Using Elk with RPBE, we calculated the minimum direct gaps of 11 crystals of two elements. The results are tabulated here. Prior to these calculations, the geometries were relaxed using PBEsol. Mean atomic mass is derived from composition, not from the calculations.

```
crystal	structure	mean atomic mass (u)	minimum direct gap (eV)
LiH	rock salt	4	3.2
BeO	wurtzite	13	7.7
SiC	zinc blende	20	4.6
MgF2	rutile	21	7.4
ScF3	P-3m1	25	5.8
CaCl2	fluorite	37	5.0
BaS	NiAs type	85	2.5
BaSe	rock salt	108	2.3
PbS	rock salt	120	0.4
PbSe	rock salt	143	0.3
PbTe	rock salt	167	0.8
```

Minimum direct gaps range from 0.3 eV for PbSe to 7.7 eV for BeO. Where the mean atomic mass is higher, the minimum direct gap is usually smaller. For MgF2 and LiH, the trend is reversed: 21 u against 4 u in mean atomic mass, but 7.4 eV against 3.2 eV in minimum direct gap, so the minimum direct gap of MgF2 is larger. The series PbS 0.4 eV, PbSe 0.3 eV, PbTe 0.8 eV shows no steady rise or fall of minimum direct gap down the group.